For 16 crystals of space group P4/m, the volume per atom and minimum direct gap were calculated with PBEsol, using VASP 6.6.1, and are listed below.

| crystal | volume per atom (Å³) | minimum direct gap (eV) |
|---|---|---|
| Li2WPbO6 | 12.00 | 0.21 |
| Cs2GeSnCl6 | 30.98 | 0.50 |
| Sc8AlInN10 | 11.10 | 0.55 |
| Cs2ZnSnI6 | 40.79 | 1.28 |
| HfCd2SnO6 | 12.48 | 1.32 |
| Cs2BaSnI6 | 49.79 | 1.56 |
| Sr2HfPbO6 | 14.06 | 1.79 |
| HfGe2SnO6 | 12.52 | 1.84 |
| Li2TiWO6 | 10.55 | 1.92 |
| Li2ZrWO6 | 11.62 | 2.12 |
| Li2WGeO6 | 10.12 | 2.26 |
| Na2TaNbO6 | 11.90 | 2.26 |
| Li2TaNbO6 | 11.27 | 2.34 |
| Sr2HfTiO6 | 12.69 | 2.64 |
| Sr2TiSnO6 | 12.56 | 3.20 |
| Sr2ZrHfO6 | 13.63 | 3.56 |

The volume per atom ranges from 10.12 Å³ for Li2WGeO6 to 49.79 Å³ for Cs2BaSnI6. The minimum direct gap and the volume per atom appear unrelated in these data.